### Table of band gap, volume per atom and maximum zone-centre phonon frequency without LO shift for crystals that contain selenium

This page collects band gap, volume per atom and maximum zone-centre phonon frequency without LO shift for 8 crystals that contain selenium. All values come from PBEsol calculations in VASP.

```
crystal             band gap (eV)  volume per atom (Å³)  max. phonon at Γ, no LO shift (cm⁻¹)
Sn3TeSe2 (I4/mmm)            0.00                27.941                                   109
GeSnSeS (P3m1)               0.00                23.892                                   255
Hg4Te3Se (P3m1)              0.00                33.215                                   160
Hg3Te2Se (P3m1)              0.00                32.731                                   161
Co2SbAsSe2 (P2_1)            0.38                16.359                                   302
AlInCu2Se4 (P-3m1)           0.59                23.837                                   351
CaSeO4 (F-43m)               2.62                16.822                                   880
BaSeO3 (P2_1/m)              3.72                17.026                                   781
```

For the 3 crystals that contain tellurium, the mean band gap is 0.00 eV. For all others it is 1.46 eV. Most crystals that have a higher maximum zone-centre phonon frequency without LO shift also show a larger band gap. Compare CaSeO4 with BaSeO3: CaSeO4 has the higher maximum zone-centre phonon frequency without LO shift, 880 cm⁻¹ against 781 cm⁻¹, while its band gap of 2.62 eV is smaller than the 3.72 eV of BaSeO3.